# Calculated density of states near the Fermi level and work function of films with (010) faces

Below are 9 films with (010) faces with their density of states near the Fermi level and work function, each calculated with BLYP using SIESTA 5.4.2. The geometries rest on a prior relaxation with PBE, a different method from the one used for the values.

```
crystal          crystal structure    film  DOS within 0.2 eV of the Fermi level (states/eV per atom)  work function (eV)
Nb2CS(010)                    Imm2   6.4 Å                                                      0.408               4.478
Al2NiCu(010)                    Cm   5.8 Å                                                      0.475               3.543
Pt2SiGe(010)                P2_1/m   5.5 Å                                                      0.475               4.333
Zr3Ru2WSi3(010)               Amm2  17.8 Å                                                      0.543               3.221
ZrHfSi2(010)                Pmc2_1  15.9 Å                                                      0.576               3.186
Mo2C(010)                     Pbcn  12.1 Å                                                      0.649               3.473
TiVSi4(010)                   Amm2   5.2 Å                                                      0.751               3.894
NbW(010)                      Cmmm   9.1 Å                                                      0.909               3.727
PtRu2(010)                    Immm   5.7 Å                                                      1.477               4.429
```

The table reveals no clear link between the density of states near the Fermi level and the work function. Of all entries, PtRu2(010) has the highest density of states near the Fermi level (1.477 states/eV per atom) and Nb2CS(010) the lowest density of states near the Fermi level (0.408 states/eV per atom).